**Status of the density of states near the Fermi level, maximum shift of a host atom and outward shift of the neighbours calculations for point defects in crystals that contain carbon**

In this round I calculated density of states near the Fermi level, maximum shift of a host atom and outward shift of the neighbours for 10 point defects in crystals that contain carbon using VASP 6.6.1 with PBEsol, and I list the values here.

| crystal | crystal structure | defect | DOS within 0.4 eV of the Fermi level (states/eV per atom) | max. shift of a host atom (Å) | mean outward shift of neighbours (Å) |
|---|---|---|---|---|---|
| Si2GeC | Cmm2 | Ge vacancy (site 2 of 2), cell of 31 atoms | 0.2 | 1.522 | -0.5 |
| HfC | I4/mmm | C vacancy, +0.5% biaxial strain in the (001) plane, cell of 31 atoms | 0.2 | 0.080 | 0.1 |
| ZrHfC2 | P4/nmm | C vacancy (next to 1 Hf and 5 Zr), cell of 31 atoms | 0.2 | 0.081 | 0.1 |
| Si5Ge6C | P3m1 | Si vacancy (site 5 of 5), cell of 35 atoms | 0.2 | 0.501 | -0.4 |
| Zr2HfAlC4 | Pmmm | C vacancy (next to 2 Al, 2 Hf and 2 Zr), cell of 31 atoms | 0.2 | 0.218 | 0.2 |
| Hf2Ti2CN3 | R3m | Hf-on-Ti antisite (next to 6 N), cell of 32 atoms | 0.3 | 0.044 | 0.0 |
| TaNbC | P3m1 | Ta-on-Nb antisite, cell of 27 atoms | 0.4 | 0.007 | 0.0 |
| LaNi2B2C | I4/mmm | C vacancy, cell of 29 atoms | 0.4 | 0.263 | 0.3 |
| TaVC2 | I4_1/amd | Ta-on-V antisite, cell of 32 atoms | 0.5 | 0.090 | 0.0 |
| TiWMoC2 | R3m | C vacancy (next to 3 Mo and 3 W), cell of 34 atoms | 0.5 | 0.089 | 0.0 |

Of the crystals in the table, the C vacancy in LaNi2B2C has the largest outward shift of the neighbours (0.3 Å) and the Ge vacancy in Si2GeC the smallest outward shift of the neighbours (-0.5 Å). The values of outward shift of the neighbours do not follow the maximum shift of a host atom in any obvious way.